**Results for crystals of space group Cm: mean nearest-neighbour distance, bulk modulus and shear modulus**

This table lists the mean nearest-neighbour distance, bulk modulus and shear modulus of 16 crystals of space group Cm. All values were calculated with GFN1-xTB in tblite.

```
crystal       mean nearest-neighbour distance (Å)  bulk modulus (GPa)  shear modulus (GPa)
Ge3Sn2                                     2.5114               67.23                25.93
W2Mo2SeS7                                  2.4297               58.01                31.12
Al3Ga3As2P4                                2.4060               62.63                34.77
Si11Sn                                     2.4211               82.37                42.58
InB5As3N3                                  1.6764              125.93                55.55
Si2Ge3C5                                   1.8472              170.68               111.35
Al5Ga3As7P                                 2.4172               63.67                29.93
AlGa2In2As4P                               2.4306               64.85                24.45
Ga8SbP7                                    2.4465               66.20                35.22
HfTi5C3N3                                  2.0714              229.02               119.82
AlGaIn3P5                                  2.4556               70.10                31.09
Si8Ge3Sn                                   2.4303               78.44                35.60
Ge13Sn                                     2.5006               69.07                32.02
Si3GeSn4                                   2.4899               60.77                20.20
AlGa2As2P                                  2.4086               60.22                32.10
ScGa5N6                                    1.9687              102.62                40.30
```

The shear modulus and the mean nearest-neighbour distance mostly move in opposite directions here. Where the shear modulus is higher, the mean nearest-neighbour distance is usually smaller. Ga8SbP7 and Al5Ga3As7P break the pattern. Ga8SbP7 has the higher shear modulus, at 35.22 GPa against 29.93 GPa. Its mean nearest-neighbour distance, 2.4465 Å, is larger than the 2.4172 Å of Al5Ga3As7P.